**Mean nearest-neighbour distance and density of states near the Fermi level for a set of films with (101) faces**

We report the mean nearest-neighbour distance and density of states near the Fermi level of 8 films with (101) faces, calculated at the PBE level with the unnamed code.

```
crystal	crystal structure	film	mean nearest-neighbour distance (Å)	DOS within 0.2 eV of the Fermi level (states/eV per atom)
Zr2Al(101)	I4/mcm	8.5 Å	2.816	1.2
TiCu(101)	P4/nmm	13.8 Å	2.587	0.8
CrSb2(101)	I4/mcm	6.5 Å	2.750	0.8
KFe2As2(101)	I4/mmm	7.2 Å	2.519	0.7
In2Ag(101)	I4/mcm	6.6 Å	2.891	0.5
Na2Zn(101)	I4/mcm	4.5 Å	2.904	0.5
MgZnPd2(101)	–	9 Å, Mg at the surface	2.629	0.3
Pt2Si(101)	I4/mmm	9.9 Å	2.419	0.3
```

In this set, mean nearest-neighbour distance and density of states near the Fermi level appear unrelated.